# Debye temperature and formation energy: calculated values for crystals that contain aluminium

For 19 crystals that contain aluminium, the Debye temperature and formation energy were calculated with PET-OMAD-S in UPET. The results are listed in the table below.

```json
[
  {"crystal": "Sc6AlGa3N10", "structure": "Amm2", "elastic Debye temperature (K)": 822, "formation energy (eV/atom)": -1.37},
  {"crystal": "Sc3Al2InN6", "structure": "P-1", "elastic Debye temperature (K)": 774, "formation energy (eV/atom)": -1.37},
  {"crystal": "Sc3AlInN5", "structure": "Cm", "elastic Debye temperature (K)": 739, "formation energy (eV/atom)": -1.42},
  {"crystal": "TiAlC2", "structure": "P4/mmm", "elastic Debye temperature (K)": 698, "formation energy (eV/atom)": -0.12},
  {"crystal": "Sc2AlGaB2N6", "structure": "Cm", "elastic Debye temperature (K)": 666, "formation energy (eV/atom)": -1.08},
  {"crystal": "AlBP2", "structure": "P-4m2", "elastic Debye temperature (K)": 636, "formation energy (eV/atom)": -0.26},
  {"crystal": "YAlGa2N4", "structure": "P2/m", "elastic Debye temperature (K)": 607, "formation energy (eV/atom)": -0.75},
  {"crystal": "MgTiAlInN4", "structure": "P3m1", "elastic Debye temperature (K)": 552, "formation energy (eV/atom)": -0.83},
  {"crystal": "Sc2Al3Ga", "structure": "R-3m", "elastic Debye temperature (K)": 506, "formation energy (eV/atom)": -0.52},
  {"crystal": "Sc2AlGa", "structure": "P4/mmm", "elastic Debye temperature (K)": 388, "formation energy (eV/atom)": -0.55},
  {"crystal": "Al4SbAsN2", "structure": "P-42m", "elastic Debye temperature (K)": 359, "formation energy (eV/atom)": -0.47},
  {"crystal": "LiAlSn", "structure": "half-Heusler", "elastic Debye temperature (K)": 319, "formation energy (eV/atom)": -0.19},
  {"crystal": "Al4Ga4Sb6PN", "structure": "I-42m", "elastic Debye temperature (K)": 278, "formation energy (eV/atom)": -0.06},
  {"crystal": "AlGa2In2As5", "structure": "R3m", "elastic Debye temperature (K)": 275, "formation energy (eV/atom)": -0.26},
  {"crystal": "LiAlGa", "structure": "P6_3/mmc", "elastic Debye temperature (K)": 272, "formation energy (eV/atom)": -0.18},
  {"crystal": "AlIn4As3P2", "structure": "Cm", "elastic Debye temperature (K)": 269, "formation energy (eV/atom)": -0.25},
  {"crystal": "GaAlSb2", "structure": "Ima2", "elastic Debye temperature (K)": 257, "formation energy (eV/atom)": -0.12},
  {"crystal": "AlGa4Sb5", "structure": "I-4m2", "elastic Debye temperature (K)": 243, "formation energy (eV/atom)": -0.12},
  {"crystal": "AlIn2Sb2N", "structure": "I-4m2", "elastic Debye temperature (K)": 232, "formation energy (eV/atom)": 0.14}
]
```

The Debye temperature is highest for Sc6AlGa3N10 (822 K) and lowest for AlIn2Sb2N (232 K). With some exceptions, the crystals with higher Debye temperatures are those with lower formation energies. TiAlC2 and Al4SbAsN2 run against this tendency. Although the Debye temperature of TiAlC2 is higher, 698 K as against 359 K, its formation energy (-0.12 eV/atom) is higher than that of Al4SbAsN2 (-0.47 eV/atom). Another exception is AlBP2. Its Debye temperature of 636 K is higher than the 388 K of Sc2AlGa, yet its formation energy, -0.26 eV/atom, is higher than that of Sc2AlGa (-0.55 eV/atom).